**Crystals with the cubic perovskite structure that contain fluorine: band gap, density and volume per atom**

This page collects 7 crystals with the cubic perovskite structure that contain fluorine together with their band gap, density and volume per atom, which we calculated with PBEsol+D3 using SIESTA 5.4.2. Unlike the other columns, the mean atomic mass comes straight from the formula rather than from the calculations.

```
crystal  band gap (eV)  mean atomic mass (u)  density (g/cm³)  volume per atom (Å³)
KPbF3             2.68                    61              4.8                  21.2
CsCdF3            3.29                    60              5.7                  17.6
KHgF3             0.74                    59              5.5                  17.9
RbCdF3            3.12                    51              5.0                  17.0
KCdF3             3.04                    42              4.1                  16.7
KMgF3             7.11                    24              3.2                  12.7
NaMgF3            5.93                    21              2.9                  12.1
```

The largest volume per atom in the table belongs to KPbF3 (21.2 Å³), and the smallest to NaMgF3 (12.1 Å³). Crystals with a larger volume per atom mostly have a higher mean atomic mass as well, although the trend is not strict.

KHgF3 and CsCdF3 break the pattern: KHgF3 has the larger volume per atom of the two (17.9 Å³ versus 17.6 Å³), and still its mean atomic mass (59 u) is lower than that of CsCdF3 (60 u). The series KCdF3 16.7 Å³, RbCdF3 17.0 Å³, CsCdF3 17.6 Å³ replaces one element by the next heavier one in its group, and the volume per atom increases each time.